Elastic constant C11, mean nearest-neighbour distance and bulk modulus of crystals of two elements

For 8 crystals of two elements I calculated elastic constant C11, mean nearest-neighbour distance and bulk modulus with PBE+SOC. The runs were done in SIESTA 5.4.2, and the results are in the table.

```
crystal,structure,C11 (GPa),mean nearest-neighbour distance (Å),bulk modulus (GPa)
InN,wurtzite,180.25,2.201,110
HfN,rock salt,548.95,2.272,251
ZrN,rock salt,511.53,2.302,240
MgS,zinc blende,67.28,2.485,53
BaO,rock salt,125.87,2.795,71
MgTe,zinc blende,45.72,2.834,35
BaS,rock salt,94.14,3.224,43
BaSe,rock salt,85.28,3.336,38
```

Crystals with a higher elastic constant C11 tend to have a higher bulk modulus as well, though not without exceptions. BaS goes against this: its elastic constant C11 is higher than that of MgS (94.14 GPa against 67.28 GPa), yet its bulk modulus is lower (43 GPa against 53 GPa). The elastic constant C11 of HfN is the highest in the set (548.95 GPa), and that of MgTe is the lowest (45.72 GPa). The 3 crystals that contain nitrogen have a mean elastic constant C11 of 413.58 GPa, the rest a mean of 83.66 GPa.